We used UPET with PET-OMAD-S to calculate the surface energy and mean nearest-neighbour distance of 17 films that contain silicon, and the table summarizes what came out.

| crystal | crystal structure | film | surface energy (J/m²) | mean nearest-neighbour distance (Å) |
|---|---|---|---|---|
| TaSi2(001) | Fddd | 13.0 Å | 2.2 | 2.54 |
| HfTiSi2(010) | P2_1/m | 3.7 Å | 2.1 | 2.50 |
| Si3GeSn2C4(11-20) | P3m1 | 6.9 Å | 1.3 | 1.97 |
| Si3C(11-20) | R3m | 5.0 Å | 1.2 | 1.98 |
| Pd2Si(10-10) | P-62m | 11.1 Å | 1.7 | 2.42 |
| Ta2Si(101) | I4/mcm | 5.8 Å | 2.7 | 2.55 |
| ZrTiSi4(110) | F222 | 4.3 Å | 2.0 | 2.45 |
| NbW2Si6(001) | C2/m | 4.5 Å | 2.4 | 2.51 |
| Ta2NbSi6(001) | C222 | 19.7 Å | 2.3 | 2.56 |
| NbPdSi(001) | Pnma | 15.0 Å | 2.3 | 2.49 |
| TiWSi4(010) | Amm2 | 6.7 Å | 2.1 | 2.52 |
| SiGeO4(010) | Pc | 7.1 Å | 1.5 | 1.63 |
| TiIrSi2(010) | P2_1/m | 8.0 Å | 1.6 | 2.40 |
| ZrPtSi(001) | Pnma | 3.8 Å | 2.2 | 2.49 |
| Si2GeC5(010) | Cm | 4.5 Å | 2.3 | 1.65 |
| NiSi(001) | P2_13 | 6.8 Å | 1.0 | 2.31 |
| WSi2(100) | I4/mmm | 6.5 Å | 2.8 | 2.55 |

At one end of the range sits Ta2NbSi6(001), whose mean nearest-neighbour distance is 2.56 Å, and at the other end sits SiGeO4(010), with 1.63 Å. The surface energy tends to follow the mean nearest-neighbour distance, being higher for most crystals whose mean nearest-neighbour distance is larger. ZrTiSi4(110) and Si2GeC5(010) run against this tendency. Although the mean nearest-neighbour distance of ZrTiSi4(110) is larger, 2.45 Å as against 1.65 Å, its surface energy (2.0 J/m²) is lower than that of Si2GeC5(010) (2.3 J/m²). Although the mean nearest-neighbour distance is almost identical for SiGeO4(010) (1.63 Å) and Si2GeC5(010) (1.65 Å), the surface energy is 1.5 J/m² for the former and 2.3 J/m² for the latter.